**Computed values of ionisation energy, electron affinity, band gap and mean nearest-neighbour distance for single layers**

The following table contains the ionisation energy, electron affinity, band gap and mean nearest-neighbour distance of 12 single layers. All values are calculated, using PBE in the unnamed code.

| crystal | ionisation energy (eV) | electron affinity (eV) | band gap (eV) | mean nearest-neighbour distance (Å) |
|---|---|---|---|---|
| AlF3 | 10.63 | 2.2 | 8.4 | 1.84 |
| MgCl2 | 8.29 | 2.3 | 6.0 | 2.53 |
| ZnCl2 | 7.89 | 3.4 | 4.5 | 2.49 |
| HfSnS4 | 6.61 | 6.3 | 0.3 | 2.57 |
| MgSbSe3 | 6.01 | 4.9 | 1.1 | 2.58 |
| Hf4PtSe2S8 | 5.91 | 4.9 | 1.0 | 2.53 |
| ZrSeS | 5.87 | 5.3 | 0.6 | 2.62 |
| BaCaBi2S4F2 | 5.34 | 4.4 | 0.9 | 2.54 |
| Sc2Te3 | 5.32 | 4.7 | 0.6 | 2.89 |
| Sc2SnTe4 | 5.15 | 4.5 | 0.6 | 2.97 |
| GaSbTe2Se | 5.04 | 4.3 | 0.7 | 2.61 |
| HfTe2 | 4.80 | 4.7 | 0.0 | 2.90 |

On the whole, the mean nearest-neighbour distance is smaller where the ionisation energy is higher, though the tendency is not strict. Comparing HfSnS4 with Hf4PtSe2S8 gives a counterexample. The ionisation energy is higher for HfSnS4 (6.61 eV against 5.91 eV), while the mean nearest-neighbour distance is larger (2.57 Å against 2.53 Å). The same departure is seen for MgSbSe3 relative to BaCaBi2S4F2. Although MgSbSe3 has the higher ionisation energy (6.01 eV against 5.34 eV for BaCaBi2S4F2), its mean nearest-neighbour distance, 2.58 Å, is larger than that of BaCaBi2S4F2, which is 2.54 Å. Sc2SnTe4 shows the largest mean nearest-neighbour distance, 2.97 Å, whereas AlF3 shows the smallest, 1.84 Å.